## Table of volume per atom and elastic constant C11 for crystals that contain tin

The table lists the volume per atom and elastic constant C11 of 20 crystals that contain tin, all calculated with MACE-MPA-0 in MACE 0.3.16.

```
crystal             structure  volume per atom (Å³)  C11 (GPa)
SnSiO4                P-42_1m                10.174     278.25
SiSnC4                   P3m1                10.325     293.53
Cd2SiSnO6               Fm-3m                11.074     285.24
Sr2TiSnO6              P4/mmm                13.011     281.38
Fe3Sn                   Fm-3m                13.657     190.97
HfSnO3       cubic perovskite                14.214     312.60
Ru4Si3Sn                   R3                14.405     321.48
BaHf2SnO6              P4/mmm                14.570     305.68
MgNi2Sn               Heusler                14.649     147.17
Na2GeSnO4               P-6m2                14.713      51.57
FeNiSn2                P6/mmm                17.661     181.38
AgAu2Sn                 F-43m                19.653      70.12
CuAg2Sn3             P6_3/mmc                22.490      63.98
Cd7Sn                  P4/mmm                23.581      53.22
ScGe4Sn3                Pm-3m                23.672     120.40
In2AuSn                 P-6m2                25.136      31.17
SrZrAg2Sn2                R3m                25.977      93.87
Sn4Se3S                 Pm-3m                27.096     112.66
Cd2Sn2Te3Se            P4/mmm                29.444      66.19
HgSn2                fluorite                29.815      36.05
```

As a rule, though not without exceptions, a larger volume per atom goes with a lower elastic constant C11 in this table. Ru4Si3Sn and SnSiO4 go against the tendency. With 14.405 Å³ against 10.174 Å³, the volume per atom of Ru4Si3Sn is larger, while its elastic constant C11, 321.48 GPa, is higher than that of SnSiO4, 278.25 GPa. For the elastic constant C11, the mean is 294.62 GPa over the 4 crystals that contain silicon and 132.40 GPa over all others.